## Net spin moments per atom of crystals of space group P4mm

This table covers 15 crystals of space group P4mm. It gives their net spin moments per atom, calculated with LAK. The program was VASP 6.6.1. The crystal structures were relaxed beforehand with a different method, PBEsol. Unlike the other columns, the mean atomic mass follows from the formula.

```
crystal	mean atomic mass (u)	net moment per atom (μB)
FeCoBi2O6	63	0.9
AlGaCoPd	66	0.3
Al3CoPtRu	73	0.1
BiFeO3	63	1.0
Ce2AsICl2	92	0.3
Fe2Co3Ni3	58	1.7
Fe4CoNi3	57	1.9
Co3Ni3Cu2	60	0.9
AlCoNiCu	52	0.5
Fe2Pd3Pt3	127	1.2
Fe2Ni3Pt3	109	1.3
Co3Cu3Pt2	95	0.8
Na2Mn2CS	33	0.7
Na2Mn2SbAs	59	0.0
Co3Ni3Pt2	93	1.1
```

Sorting by net spin moment per atom gives no clear order in the mean atomic mass. For the 6 crystals that contain iron, the net spin moment per atom averages 1.3 μB. The remaining crystals average 0.5 μB. Fe4CoNi3 has the largest net spin moment per atom in the table, 1.9 μB. Na2Mn2SbAs has the smallest net spin moment per atom, 0.0 μB.